Calculated values of elastic constant C33 and longitudinal speed of sound for 12 crystals that contain vanadium are collected in the table. The calculations used PET-OMAD-S in UPET.

| crystal | structure | C33 (GPa) | longitudinal speed of sound (km/s) |
|---|---|---|---|
| Mg2VGaP4 | I-4 | 79.41 | 5.70 |
| Li2NbVO6 | R3 | 204.98 | 6.42 |
| LaVO4 | I4_1/amd | 208.08 | 4.70 |
| Nb3V3GaGe | R3 | 222.26 | 5.40 |
| VSe | WC type | 328.89 | 6.11 |
| NbVC | P3m1 | 354.41 | 6.47 |
| Ta2VMoC2 | P3m1 | 413.05 | 5.64 |
| V2C | P-3m1 | 421.64 | 7.48 |
| ZrTiVN3 | I4mm | 484.59 | 8.23 |
| HfVN2 | P-6m2 | 524.38 | 6.54 |
| Ta3VC2N2 | P3m1 | 670.57 | 6.40 |
| VN | WC type | 818.23 | 10.05 |

In most cases, the longitudinal speed of sound is higher where the elastic constant C33 is higher. Against the trend, the longitudinal speed of sound of Ta2VMoC2 (5.64 km/s) is lower than that of Li2NbVO6 (6.42 km/s), even though the elastic constant C33 of Ta2VMoC2 is higher, 413.05 GPa against 204.98 GPa. With 818.23 GPa, VN has the highest elastic constant C33 in the table, while Mg2VGaP4 has the lowest, 79.41 GPa. On average, the elastic constant C33 is 624.44 GPa for the 4 crystals that contain nitrogen and 279.09 GPa for the others.